Calculated formation energy, maximum atomic spin moment, band gap on the k-point mesh and volume per atom are given for 7 crystals of space group Pnma. The calculations were done with PBE+U in VASP 6.6.1. Gaps under 0.1 eV are given as zero.

| crystal | formation energy (eV/atom) | max. spin moment of an atom (μB) | gap on the k-point mesh (eV) | volume per atom (Å³) |
|---|---|---|---|---|
| CsEuBr3 | −2.33 | 6.74 | 2.89 | 42.1 |
| FeNiGeO4 | −1.74 | 3.75 | 1.83 | 11.6 |
| CoPbBO4 | −1.93 | 0.00 | 1.47 | 11.6 |
| GdTlAg2S3 | −1.07 | 6.86 | 1.47 | 23.6 |
| TlFeCoO4 | −1.28 | 4.28 | 0.17 | 12.4 |
| Eu2AlGe3 | −0.52 | 6.73 | 0.00 | 25.1 |
| EuPdSn | −0.77 | 6.74 | 0.00 | 24.7 |

If only the 3 crystals that contain oxygen are taken, the mean volume per atom is 11.9 Å³. For the others, the mean is 28.9 Å³. On the whole, the maximum atomic spin moment is larger in crystals whose volume per atom is larger. The trend is not without exceptions. Eu2AlGe3 is an exception. Its volume per atom is larger than that of GdTlAg2S3 (25.1 Å³ against 23.6 Å³). Yet its maximum atomic spin moment, 6.73 μB, is smaller than that of GdTlAg2S3, 6.86 μB.

The calculations leave open whether all of these crystals can be made. Some are known only on paper.